## A table of elastic constant C12 and elastic constant C33 for crystals of space group R-3m

The following table gives calculated values for the elastic constant C12 and elastic constant C33 of 10 crystals of space group R-3m. The calculations were carried out in MACE 0.3.16 with MACE-MPA-0.

```
crystal	C12 (GPa)	C33 (GPa)
K4TeSe	7	24.18
Sb	25	41.29
Li7AuO4	40	84.02
MnCdSe2	45	96.98
MnCdS2	54	108.05
Cu3Au3Sn2	96	73.40
Sc3In2N5	116	295.91
TaNbAl2Fe4	160	423.60
Ta6Cr7	175	279.66
HfTaNb2N4	237	346.71
```

Of the crystals in the table, TaNbAl2Fe4 has the highest elastic constant C33, 423.60 GPa, and K4TeSe has the lowest, 24.18 GPa. There is a general tendency for the elastic constant C33 to be higher where the elastic constant C12 is higher. The trend does not hold for Cu3Au3Sn2 and MnCdSe2. Although the elastic constant C12 of Cu3Au3Sn2 is higher (96 GPa compared with 45 GPa), its elastic constant C33 of 73.40 GPa is lower than the 96.98 GPa of MnCdSe2. Of the crystals in the table, 3 contain tantalum. Their mean elastic constant C33 is 349.99 GPa, whereas the remaining crystals have a mean of 103.40 GPa.